**Crystals of space group Imm2 that contain carbon compared by electron–phonon coupling constant and lattice parameter b**

Below are 7 crystals of space group Imm2 that contain carbon. The electron–phonon coupling constant and lattice parameter b shown for them are PBEsol results from the unnamed code.

```
crystal	electron–phonon coupling λ	b (Å)
ZrHf2CN2	0.507	4.552
TiTaNbC3	0.554	4.397
TiTaSiC3	0.666	4.359
HfTaNbC3	0.582	4.495
NbWC2	0.574	5.699
TaWC2	0.622	5.701
WMoC2	0.164	5.632
```

In the table, TiTaSiC3 has the largest electron–phonon coupling constant. That value is 0.666. At the other end sits WMoC2, with 0.164. Does the lattice parameter b follow the electron–phonon coupling constant? In this table, not in any clear way. Take HfTaNbC3 and NbWC2. The electron–phonon coupling constant barely differs, 0.582 versus 0.574. The lattice parameter b does differ, 4.495 Å versus 5.699 Å. Now split the table. 4 crystals contain tantalum. Their mean electron–phonon coupling constant is 0.606. The others average 0.415.